Each row gives maximum shift of a host atom and maximum gap near the Fermi level for one of 14 point defects in crystals that contain cadmium. The values come from PBEsol calculations in VASP.

| crystal | crystal structure | defect | max. shift of a host atom (Å) | max. gap near the Fermi level (eV) |
|---|---|---|---|---|
| Zn2Cd2Se3S | Pm | Se vacancy (site 3 of 3), cell of 31 atoms | 1.0 | 1.34 |
| CdAs2O6 | P-31m | As interstitial, cell of 28 atoms | 1.6 | 1.27 |
| Cd2SeS | P3m1 | S vacancy, cell of 35 atoms | 0.7 | 1.25 |
| MgCd2SeS2 | Cm | Se vacancy, −2.4% biaxial strain in the (11-20) plane, cell of 23 atoms | 0.6 | 1.22 |
| CdO | zinc blende | O vacancy, cell of 31 atoms | 0.3 | 1.08 |
| Ta2Cd2O7 | Fd-3m | O vacancy (4-fold site), cell of 43 atoms | 0.0 | 0.91 |
| Cd6SeS5 | Cm | Li interstitial, cell of 25 atoms | 0.2 | 0.85 |
| CdTe | I-4m2 | Cd vacancy, +0.75% biaxial strain in the (001) plane, cell of 31 atoms | 0.3 | 0.71 |
| Ga2CdO4 | spinel | O vacancy, cell of 27 atoms | 0.6 | 0.68 |
| ZnCd3Se4 | P-43m | Zn-on-Cd antisite, cell of 32 atoms | 0.2 | 0.61 |
| CdSe | wurtzite | H interstitial, cell of 37 atoms | 0.5 | 0.50 |
| Cd3HgTe3S | P3m1 | Cd vacancy (next to 3 S and 1 Te), cell of 31 atoms | 0.4 | 0.37 |
| CdHg2Te2Se | P3m1 | Te interstitial, cell of 25 atoms | 1.4 | 0.34 |
| GaIn3Cd2O8 | R-3m | In interstitial, cell of 29 atoms | 1.9 | 0.22 |

The largest maximum gap near the Fermi level is found for the Se vacancy in Zn2Cd2Se3S, with 1.34 eV. The smallest is found for the In interstitial in GaIn3Cd2O8, with 0.22 eV. In this table the maximum shift of a host atom and the maximum gap near the Fermi level show no clear relation. Splitting the table, the 3 crystals that contain tellurium average 0.47 eV in maximum gap near the Fermi level. The others average 0.90 eV.